**On the maximum atomic spin moment and density of states near the Fermi level of point defects in crystals that contain vanadium**

For 8 point defects in crystals that contain vanadium, the table gives the maximum atomic spin moment and density of states near the Fermi level. The values come from calculations with PBE, carried out in SIESTA. The calculations start from structures relaxed with another method, PBEsol.

| crystal | crystal structure | defect | max. spin moment of an atom (μB) | DOS within 0.4 eV of the Fermi level (states/eV per atom) |
|---|---|---|---|---|
| NbV2WO8 | Cmm2 | W-on-V antisite (site 1 of 2), cell of 24 atoms | 1.5 | 0.39 |
| ZrVAl6 | P4/mmm | Al-on-V antisite, cell of 32 atoms | 1.5 | 0.49 |
| V2Al3As3 | R32 | 16.7% Mg | 1.4 | 0.55 |
| VTl2CS | P-6m2 | N-doped, cell of 35 atoms | 1.2 | 0.45 |
| Hf2TiVO8 | Cmm2 | V-on-Hf antisite (site 2 of 2), cell of 24 atoms | 1.1 | 0.31 |
| Ti3VO8 | C2/m | V-on-Ti antisite (site 1 of 2), cell of 36 atoms | 1.0 | 0.32 |
| HfVO4 | Cmmm | Ti-doped, cell of 24 atoms | 1.0 | 0.41 |
| VO2 | P4_2/mnm | N-doped, cell of 24 atoms | 1.0 | 0.50 |

The maximum atomic spin moment and the density of states near the Fermi level show no clear relation in this table. The density of states near the Fermi level ranges from 0.31 states/eV per atom for the V-on-Hf antisite in Hf2TiVO8 to 0.55 states/eV per atom for V2Al3As3 with 16.7% Mg. Of the crystals in the table, 5 contain oxygen. Their density of states near the Fermi level averages 0.39 states/eV per atom, against 0.50 states/eV per atom for the others.